## Computed density of states at the Fermi level and formation energy for a set of crystals of space group P-62m

Listed in the table are the density of states at the Fermi level and formation energy of 6 crystals of space group P-62m, computed with PBE using the VASP code. The mean atomic mass, by contrast, is not a result of the calculations. It can be found from the formula.

```
crystal     mean atomic mass (u)  DOS at the Fermi level (states/eV per atom)  formation energy (eV/atom)
Ni6Pb2B                       86                                         0.54                      0.0513
Mn3Pd3AsP2                    69                                         0.50                     -0.3255
AlNi6Sn2                      69                                         0.62                     -0.1908
Mn3Ru3AsP2                    67                                         0.53                     -0.3666
Ti6Si2B                       39                                         0.61                     -0.6590
VN                            32                                         0.31                     -1.0330
```

If you sort the table by mean atomic mass, you will find that a higher mean atomic mass generally means a higher formation energy. Of all the crystals in the table, Ni6Pb2B has the highest formation energy, at 0.0513 eV/atom, and VN the lowest formation energy, at -1.0330 eV/atom.